**Calculated density and volume per atom for crystals that contain chlorine**

The table below lists the density and volume per atom of 14 crystals that contain chlorine, calculated with PET-MAD-S 1.6 in UPET 0.3.1. The column for mean atomic mass came from the formula alone, not from the calculations.

| crystal | mean atomic mass (u) | density (g/cm³) | volume per atom (Å³) |
|---|---|---|---|
| CsPbICl2 (Pmmm) | 107.6 | 4.332 | 41.24 |
| Cs2SnPbBr3Cl3 (Pm) | 93.8 | 4.194 | 37.13 |
| CsSnBrCl2 (P4/mmm) | 80.5 | 3.693 | 36.19 |
| K4Br3Cl (Pm-3m) | 53.9 | 2.565 | 34.93 |
| KSrCl3 (P4/mbm) | 46.6 | 2.331 | 33.21 |
| Cs2YAuCl6 (Fm-3m) | 76.4 | 4.110 | 30.89 |
| CsAu2Cl3 (Cmcm) | 105.5 | 5.879 | 29.81 |
| K2SnCl6 (P4/mnc) | 45.5 | 2.698 | 28.01 |
| K2CdCl2F2 (I4/mmm) | 42.8 | 2.727 | 26.05 |
| ZnCl2 (Pna2_1) | 45.4 | 2.921 | 25.83 |
| In5S5Cl (P2_1/m) | 70.0 | 4.785 | 24.29 |
| Sc2PCl3 (P4/mmm) | 37.9 | 2.750 | 22.87 |
| LiCl (rock salt) | 21.2 | 2.098 | 16.78 |
| Ca2ClF3 (R3m) | 28.8 | 2.848 | 16.77 |

The largest volume per atom in the table was found for CsPbICl2, at 41.24 Å³. The smallest volume per atom was that of Ca2ClF3, at 16.77 Å³. On the whole, the mean atomic mass tended to be higher where the volume per atom was larger.

Comparing K4Br3Cl with CsAu2Cl3 gave an exception. K4Br3Cl had a larger volume per atom, 34.93 Å³ against 29.81 Å³, and still a mean atomic mass that was lower, 53.9 u against 105.5 u. We split the table into the 5 crystals that contain caesium and the rest. Their mean volumes per atom were 35.05 Å³ and 25.42 Å³.